We calculated the distance to the site's neighbours and density of states near the Fermi level of 17 point defects in crystals that contain zirconium with PBEsol, using VASP 6.6.1. The results are summarized in the table.

```
crystal,crystal structure,defect,mean distance to neighbours (Å),DOS within 0.4 eV of the Fermi level (states/eV per atom)
ZrTiN2,Cmmm,12.5% Sn,2.194,0.39
ZrCo2Si2,I4/mmm,25% Fe,2.212,0.61
Zr3HfN4,Cmmm,"Ti-doped, cell of 32 atoms",2.217,0.33
Zr2HfN3,P-3m1,12.5% Ta,2.231,0.30
ZrHf4TiN6,Cm,12.5% Nb,2.236,0.33
ZrHfN2,P-3m1,11.1% Ta,2.245,0.32
Zr2Hf5N7,R-3m,4.76% C,2.247,0.30
ZrTaC2,R-3m,"P-doped, cell of 28 atoms",2.440,0.29
ZrCl,–,"12.5% S, sheet",2.517,0.23
Zr3Al4C6,R-3m,16.7% P,2.608,0.21
ZrNi,Cmcm,12.5% Mn,2.652,0.85
ZrHfSi2,Pmc2_1,12.5% W,2.688,0.33
Zr2CS,P6_3/mmc,12.5% Cl,2.713,0.25
ZrOs,CsCl type,25% Co,2.799,0.45
ZrFe2,cubic Laves,25% Ta,2.863,1.05
ZrTeSe,–,"14.3% Y, sheet",2.910,0.20
ZrV2,I4_1/amd,"12.5% Hf, −1.2% biaxial strain in the (001) plane",3.022,1.76
```

The density of states near the Fermi level does not follow the distance to the site's neighbours in any clear way across this set. Among these crystals, ZrV2 with 12.5% Hf has the largest distance to the site's neighbours (3.022 Å) and ZrTiN2 with 12.5% Sn the smallest (2.194 Å). Of the crystals listed, 6 contain nitrogen. Their mean distance to the site's neighbours is 2.228 Å, compared with 2.675 Å for the others.